# Summary of change in volume per atom and density of states near the Fermi level in point defects in crystals that contain zinc

For 10 point defects in crystals that contain zinc, we calculated the change in volume per atom and density of states near the Fermi level with r2SCAN, using the unnamed plane-wave code, and collect the results here.

| crystal | crystal structure | defect | change in volume (%) | DOS within 0.4 eV of the Fermi level (states/eV per atom) |
|---|---|---|---|---|
| Ba3Zn2Au2P4 | P-3m1 | Cu-doped, cell of 44 atoms | -0.445 | 0.092 |
| BaMg2Zn2Si3 | P-4m2 | Cs-doped, cell of 32 atoms | 1.129 | 0.176 |
| TaZnB4 | Pmmm | 12.5% C | -0.533 | 0.194 |
| La2Zn17 | R-3m | Hf-doped, cell of 38 atoms | -2.813 | 0.232 |
| ZnCu | R-3m | Ga-doped, cell of 32 atoms | 0.357 | 0.255 |
| ZnGaAu | P-62m | Cu-doped, cell of 27 atoms | -2.055 | 0.268 |
| Zn3Ni3Ge2 | Pmm2 | 25% Si | -1.386 | 0.389 |
| Y2ZnPt | P4/mmm | In-doped, cell of 32 atoms | 1.260 | 0.535 |
| MnZnNi6 | P4/mmm | Cu-doped, cell of 32 atoms | -0.281 | 0.737 |
| HfZn2 | cubic Laves | 6.25% Cu | -0.537 | 0.894 |

Within this set, density of states near the Fermi level and change in volume per atom appear unrelated.